The table below gives the formation energy and lattice parameter a of 6 crystals of space group Pm-3m that contain phosphorus, calculated with PBEsol in the unnamed code. Mean atomic masses are taken from the formulae and do not come from the calculations.

```
crystal  formation energy (eV/atom)   a (Å)  mean atomic mass (u)
Ga4PN3                         0.24  4.5040                    44
Ga4P3N                         0.16  4.9254                    48
Ga3InP4                       −0.02  5.1967                    56
Lu4As3P                       −1.50  5.5647                   119
Lu4Sb3P                       −1.09  5.8730                   137
Lu4Bi3P                       −0.85  5.9804                   170
```

At 0.24 eV/atom, the formation energy of Ga4PN3 is the highest in the table. The formation energy of Lu4As3P, at −1.50 eV/atom, is the lowest. The formation energies and mean atomic masses broadly run in opposite directions: crystals with a higher formation energy mostly show a lower mean atomic mass.

Lu4Bi3P is an exception: its formation energy is higher than that of Lu4As3P (−0.85 eV/atom against −1.50 eV/atom), yet its mean atomic mass is higher (170 u against 119 u). For the 3 crystals that contain lutetium, the formation energy averages −1.15 eV/atom. The remaining entries average 0.13 eV/atom. Going down the group, the formation energy increases steadily: Lu4As3P −1.50 eV/atom, Lu4Sb3P −1.09 eV/atom, Lu4Bi3P −0.85 eV/atom.